**Calculated formation energy, minimum optical phonon frequency and maximum zone-centre phonon frequency without LO shift for crystals of three elements**

This table covers 12 crystals of three elements. For each, the formation energy, minimum optical phonon frequency and maximum zone-centre phonon frequency without LO shift were computed with PBEsol. VASP was used.

| crystal | structure | formation energy (eV/atom) | min. optical phonon at Γ (cm⁻¹) | max. phonon at Γ, no LO shift (cm⁻¹) |
|---|---|---|---|---|
| B3Sb2As | Imm2 | 0.27 | 121.9 | 671 |
| ZnCu2Ge | Heusler | 0.07 | 105.9 | 164 |
| VAlTe4 | I-4 | −0.08 | 39.8 | 318 |
| Ga4As3P | Pmm2 | −0.33 | 72.0 | 348 |
| Cr2AsP | Pmn2_1 | −0.41 | 159.8 | 431 |
| HfWSi | Ima2 | −0.48 | 109.0 | 424 |
| Al4AsP3 | Pm | −0.54 | 79.9 | 428 |
| Na3AsS3 | R3c | −0.85 | 72.6 | 356 |
| ZrSiO4 | R-3m | −2.57 | −296.5 | 622 |
| BaTiO3 | P3m1 | −2.73 | 107.1 | 751 |
| HfSiO4 | P-42_1m | −3.08 | 86.8 | 873 |
| HfTiO4 | P2_12_12 | −3.37 | 110.5 | 792 |

The maximum zone-centre phonon frequency without LO shift and the formation energy tend to move in opposite directions. A higher maximum zone-centre phonon frequency without LO shift is mostly found with a lower formation energy. Against this tendency, the formation energy of B3Sb2As (0.27 eV/atom) is higher than that of Na3AsS3 (−0.85 eV/atom), although B3Sb2As has a higher maximum zone-centre phonon frequency without LO shift (671 cm⁻¹ against 356 cm⁻¹).

If only the 4 crystals that contain oxygen are taken, the mean formation energy is −2.94 eV/atom. For the others, the mean is −0.29 eV/atom. At the top of the range in formation energy stands B3Sb2As, with 0.27 eV/atom. At the bottom stands HfTiO4, with −3.37 eV/atom.

A negative frequency in this table is to be read as an imaginary one. Its presence shows that the structure is not stable in this form.